Calculated distance to the site's neighbours, substitution energy and change in volume per atom of point defects in crystals that contain sulfur

Here you'll find 11 point defects in crystals that contain sulfur. For each, the distance to the site's neighbours, substitution energy and change in volume per atom were calculated with PBEsol in CP2K.

| crystal | crystal structure | defect | mean distance to neighbours (Å) | substitution energy (eV) | change in volume (%) |
|---|---|---|---|---|---|
| ZnCdSeS | R3m | B-doped, cell of 32 atoms | 1.96 | 3.0 | 2.497 |
| CdHgS2 | P6_3mc | Te-doped, cell of 32 atoms | 2.77 | 0.7 | 2.125 |
| Sc2CdS4 | spinel | Ca-doped, cell of 28 atoms | 2.63 | -2.6 | 1.678 |
| SnS2 | Fd-3m | Br-doped, cell of 24 atoms | 2.93 | -0.4 | 1.519 |
| CdS | wurtzite | Ca-doped, cell of 36 atoms | 2.68 | -2.5 | 1.105 |
| ZrHfSn2S8 | C2/m | Se-doped, cell of 24 atoms | 2.73 | 0.3 | 0.795 |
| Hf2Sn2TeS7 | Cm | Zr-doped, cell of 24 atoms | 2.55 | 0.0 | 0.415 |
| WS3 | ReO3 type | Mo-doped, cell of 32 atoms | 2.33 | 0.2 | 0.136 |
| TiSnS4 | Imma | Zr-doped, cell of 36 atoms | 2.55 | -3.9 | -0.505 |
| Pb2SeS | P4/mmm | Ag-doped, cell of 32 atoms | 2.93 | 1.6 | -2.264 |
| CdAg2SnSe2S2 | Fmm2 | O-doped, cell of 32 atoms | 2.25 | -0.4 | -2.452 |

There is no clear connection between the substitution energy and the change in volume per atom for these crystals. These are neutral defects, with energies given for exchange of atoms with the pure elements.